**Calculated maximum zone-centre phonon frequency without LO shift and density for crystals that contain tantalum**

Calculations with PBE in SIESTA supplied the maximum zone-centre phonon frequency without LO shift and density shown for the 11 crystals that contain tantalum in this table.

```
crystal    structure  max. phonon at Γ, no LO shift (cm⁻¹)  density (g/cm³)
Li2TaNbO6        R-3                                873.00              5.8
TiTaAl2         Pmmm                                312.02              7.1
ScTaS2         P-3m1                                332.10              7.3
TaSiC2           R3m                                708.16              7.7
LaTaO4         P-4m2                                632.89              8.3
Ta2VN3         P-6m2                                618.30             12.2
TaGe       NiAs type                                282.01             12.3
TaNb       CsCl type                                191.86             12.4
TaCo2Rh       P4/mmm                                246.45             12.8
HfTa          P4/mmm                                 97.47             14.7
Ta7Nb          Im-3m                                186.11             15.4
```

The density and the maximum zone-centre phonon frequency without LO shift largely move against each other, and a lower maximum zone-centre phonon frequency without LO shift is found mostly among the crystals whose density is higher. Among the crystals that break the pattern are LaTaO4 and TiTaAl2, where a higher density for LaTaO4 (8.3 g/cm³ against 7.1 g/cm³) goes with a higher maximum zone-centre phonon frequency without LO shift (632.89 cm⁻¹ against 312.02 cm⁻¹).